### Crystals that contain sulfur: minimum direct gaps

Here we compare minimum direct gaps for 16 crystals that contain sulfur. The values come from calculations with TPSS, run in VASP. The geometry was not relaxed here. That step used PBEsol beforehand. Mean atomic mass needs no calculation. The formula alone gives it.

| crystal | structure | minimum direct gap (eV) | mean atomic mass (u) |
|---|---|---|---|
| PbS2O5 | P2_1/c | 3.89 | 43.91 |
| FeSeS | Pmn2_1 | 1.21 | 55.63 |
| Sn4Se3S5 | Cm | 0.74 | 72.67 |
| SnS2 | Fd-3m | 1.40 | 60.94 |
| Sc2AlGaS6 | R3 | 2.03 | 37.90 |
| MgZnSeS | P3m1 | 2.11 | 50.18 |
| Ba3Ta4Pb3S16 | C2/m | 1.98 | 87.32 |
| Ba2YGaS5 | Cmc2_1 | 1.78 | 65.95 |
| HfSnS4 | Pc | 0.53 | 70.91 |
| Ge2TeS | Cm | 0.48 | 76.23 |
| InCd2AgS4 | Pmn2_1 | 0.97 | 71.97 |
| Zn7Se3S4 | R3m | 1.70 | 58.77 |
| AlGa2InS6 | R3 | 1.38 | 47.36 |
| Li5PS4Cl2 | Amm2 | 2.95 | 22.07 |
| MgZn3SeS3 | Cm | 2.22 | 49.45 |
| ZnCdSeS | P3m1 | 0.75 | 72.21 |

Minimum direct gap spans from 0.48 eV for Ge2TeS to 3.89 eV for PbS2O5. So PbS2O5 has the largest minimum direct gap and Ge2TeS the smallest minimum direct gap. Crystals with a larger minimum direct gap mostly have a lower mean atomic mass. The trend is not strict. Not every crystal fits. Ba3Ta4Pb3S16 has a larger minimum direct gap than FeSeS (1.98 eV against 1.21 eV), but a higher mean atomic mass (87.32 u against 55.63 u). Ba2YGaS5 and AlGa2InS6 also break the pattern. Ba2YGaS5 has the larger minimum direct gap, 1.78 eV against 1.38 eV. Yet its mean atomic mass is higher: 65.95 u against 47.36 u.